**Calculated surface energy, ionisation energy and minimum direct gap of films that contain zinc**

The following table summarizes the surface energy, ionisation energy and minimum direct gap calculated for 12 films that contain zinc, where every calculation used r2SCAN+D3(BJ) in the unnamed code.

| crystal | crystal structure | film | surface energy (J/m²) | ionisation energy (eV) | minimum direct gap (eV) |
|---|---|---|---|---|---|
| NaScZn4N4(100) | P2/m | 11.5 Å | 1.072 | 3.712 | 1.168 |
| LiZnP(110) | half-Heusler | 14.2 Å | 0.918 | 4.181 | 1.726 |
| MgZn2N2(11-20) | P-3m1 | 9.9 Å | 2.051 | 4.543 | 0.821 |
| ZnP2(100) | Pna2_1 | 4.6 Å | 0.775 | 5.195 | 2.091 |
| Zn2GeSnAs4(100) | I-4 | 11.5 Å | 1.049 | 5.207 | 0.779 |
| Zn4CdTe4Se(100) | Imm2 | 4.3 Å | 0.379 | 5.655 | 2.706 |
| Zn2SiO4(010) | Pbam | 9.4 Å | 1.399 | 5.768 | 2.635 |
| Zn2BeTeSe2(11-20) | P3m1 | 8.0 Å | 0.560 | 5.849 | 2.605 |
| ZnAlInO4(11-20) | R3m | 4.9 Å | 1.599 | 5.849 | 1.795 |
| InGaZnO4(11-20) | R3m | 8.2 Å | 1.434 | 6.224 | 2.064 |
| Zn2SeS(11-20) | P3m1 | 3.9 Å | 0.486 | 6.408 | 3.451 |
| ZnGeO3(11-20) | R-3 | 5.0 Å | 1.458 | 7.329 | 2.672 |

The largest minimum direct gap in the table is found for Zn2SeS(11-20), at 3.451 eV, and the smallest for Zn2GeSnAs4(100), at 0.779 eV. The ionisation energy and the minimum direct gap tend to increase together, so that crystals whose ionisation energy is higher mostly show a larger minimum direct gap. For InGaZnO4(11-20) and Zn4CdTe4Se(100) the tendency does not hold. With 6.224 eV, the ionisation energy of InGaZnO4(11-20) is higher than the 5.655 eV of Zn4CdTe4Se(100), yet its minimum direct gap, 2.064 eV, is smaller than 2.706 eV.